# Table of outward shift of the neighbours, gap between filled and empty levels and maximum shift of a host atom for point defects in crystals that contain zirconium

The table lists the calculated outward shift of the neighbours, gap between filled and empty levels and maximum shift of a host atom of 10 point defects in crystals that contain zirconium. All values were obtained with PBEsol in VASP.

```
crystal      crystal structure                                                             defect  mean outward shift of neighbours (Å)  gap between filled and empty levels (eV)  max. shift of a host atom (Å)
Zr3HfO8                  I-42m                         Zr vacancy (site 2 of 2), cell of 23 atoms                                   0.2                                     0.000                          0.291
Li2ZrWO6                    R3                                 Li-on-W antisite, cell of 40 atoms                                   0.2                                     0.000                          0.322
Zr3PbO4F6                Fm-3m                                       Zr vacancy, cell of 27 atoms                                   0.1                                     0.000                          0.747
ZrHfTeO3                     –                                Zr vacancy, sheet, cell of 23 atoms                                   0.1                                     0.000                          0.239
ZrSi3GeSnN8                R3m                                Ge-on-Si antisite, cell of 28 atoms                                   0.1                                     1.092                          0.079
ZrHf2Se3S3                   –  Zr-on-Hf antisite (next to 5 S and 1 Se), sheet, cell of 27 atoms                                   0.0                                     0.562                          0.026
Zr2HfTiO8                P-42m                          O vacancy (3-fold site), cell of 23 atoms                                   0.0                                     0.254                          0.128
Ba2ZrHfO6               P4/mmm                                Hf-on-Zr antisite, cell of 40 atoms                                   0.0                                     3.287                          0.016
ZrHfS4                       –                         Hf-on-Zr antisite, sheet, cell of 36 atoms                                   0.0                                     1.033                          0.022
ZrHfTi2O8                  I-4                          O vacancy (site 1 of 2), cell of 23 atoms                                  -0.1                                     0.476                          0.186
```

As a tendency, the crystals with the larger gaps between filled and empty levels have the smaller maximum shifts of a host atom. Compared with the Zr-on-Hf antisite in ZrHf2Se3S3, the Ge-on-Si antisite in ZrSi3GeSnN8 has a larger gap between filled and empty levels (1.092 eV against 0.562 eV) but a maximum shift of a host atom that is larger (0.079 Å against 0.026 Å). This pair runs against the tendency.